For this table we calculated the lattice parameter a and band gap of 10 crystals with the cubic perovskite structure, using r2SCAN+D3(BJ) as implemented in the unnamed code.

\begin{tabular}{lrr}
\hline
crystal & a (Å) & band gap (eV) \\
\hline
TaAgO3 & 3.95 & 2.4 \\
RbTaO3 & 4.02 & 2.5 \\
KWO3 & 3.91 & 0.0 \\
NaWO3 & 3.87 & 0.0 \\
LiTaO3 & 3.92 & 2.9 \\
SrTiO3 & 3.89 & 2.3 \\
RbWO3 & 3.96 & 0.0 \\
AgWO3 & 3.89 & 0.0 \\
LiWO3 & 3.86 & 0.0 \\
LaAlO3 & 3.78 & 4.0 \\
\hline
\end{tabular}

In this table, band gap and lattice parameter a do not appear to be related in any clear way. Grouping the rows helps here: the crystals that contain tungsten, 5 in all, have a mean band gap of 0.0 eV, and the others have a mean of 2.8 eV.